The distance to the site's neighbours and change in volume per atom of point defects in crystals that contain silicon

What follows is a table of 8 point defects in crystals that contain silicon with their distance to the site's neighbours and change in volume per atom, each value calculated with PBE in CP2K.

| crystal | crystal structure | defect | mean distance to neighbours (Å) | change in volume (%) |
|---|---|---|---|---|
| PdPtSi2 | Pmc2_1 | 12.5% Sn, +2.4% biaxial strain in the (010) plane | 2.7887 | 2.9 |
| NiRuSi2 | Pmn2_1 | 25% Al | 2.5351 | 2.1 |
| SiGe2Sn | P-4m2 | 25% Ga | 2.4960 | 1.2 |
| NbNiSi | half-Heusler | 12.5% Co | 2.4381 | −0.3 |
| Si3Ge | Cmcm | 16.7% P | 2.3929 | −1.3 |
| Si3Sn5 | P-43m | B-doped, cell of 32 atoms | 2.3625 | −2.5 |
| ZrSiC2 | P6_3mc | Al-doped, cell of 32 atoms | 2.0768 | 0.9 |
| TiTaSi2C4 | P3m1 | 12.5% P | 1.8554 | −0.5 |

The distance to the site's neighbours and the change in volume per atom broadly go together here, so that a larger distance to the site's neighbours usually comes with a larger change in volume per atom. An example that does not follow the pattern is Si3Ge with 16.7% P, whose distance to the site's neighbours of 2.3929 Å exceeds the 2.0768 Å of Al-doped ZrSiC2, while the change in volume per atom of Si3Ge with 16.7% P (−1.3 %) is smaller than that of Al-doped ZrSiC2 (0.9 %). The distance to the site's neighbours ranges from 1.8554 Å for TiTaSi2C4 with 12.5% P up to 2.7887 Å for PdPtSi2 with 12.5% Sn.